Crystals that contain nickel: density of states near the Fermi level and Fermi velocity

We calculated the density of states near the Fermi level and Fermi velocity of 12 crystals that contain nickel with AM05, using SIESTA, and collected the results in the table. The structures used here come from an earlier relaxation with PBEsol, a different method. Unlike the other columns, the mean atomic mass comes from the chemical formula, not from the calculations.

```
crystal   structure  DOS within 0.2 eV of the Fermi level (states/eV per atom)  mean Fermi velocity (×10⁵ m/s)  mean atomic mass (u)
ZrNbNi2          Pm                                                        1.1                             1.9                    75
NiCu           R-3m                                                        0.9                             3.3                    61
ZrMnNi2        Amm2                                                        0.8                             2.5                    66
CoNiW2         Pmmm                                                        0.7                             3.9                   121
LuNi2Sn     Heusler                                                        0.7                             3.8                   103
NiSe      NiAs type                                                        0.7                             4.0                    69
AlNi      CsCl type                                                        0.4                             7.0                    43
MnGaNiRh       Pmmm                                                        0.4                             4.2                    72
MnInNiRh       Pmmm                                                        0.4                             4.4                    83
ZnInNiBi       P3m1                                                        0.4                             8.0                   112
NiRuSi2      P4/mmm                                                        0.3                             4.7                    54
Al3Ni          R-3m                                                        0.3                             7.0                    35
```

As a rule, the higher the Fermi velocity, the lower the density of states near the Fermi level, though not without exceptions. Not every pair follows this. For ZnInNiBi and NiRuSi2 the Fermi velocity is 8.0 ×10⁵ m/s and 4.7 ×10⁵ m/s, and the density of states near the Fermi level is 0.4 states/eV per atom and 0.3 states/eV per atom, so ZnInNiBi has the higher Fermi velocity but the higher density of states near the Fermi level. The Fermi velocity ranges from 1.9 ×10⁵ m/s for ZrNbNi2 up to 8.0 ×10⁵ m/s for ZnInNiBi.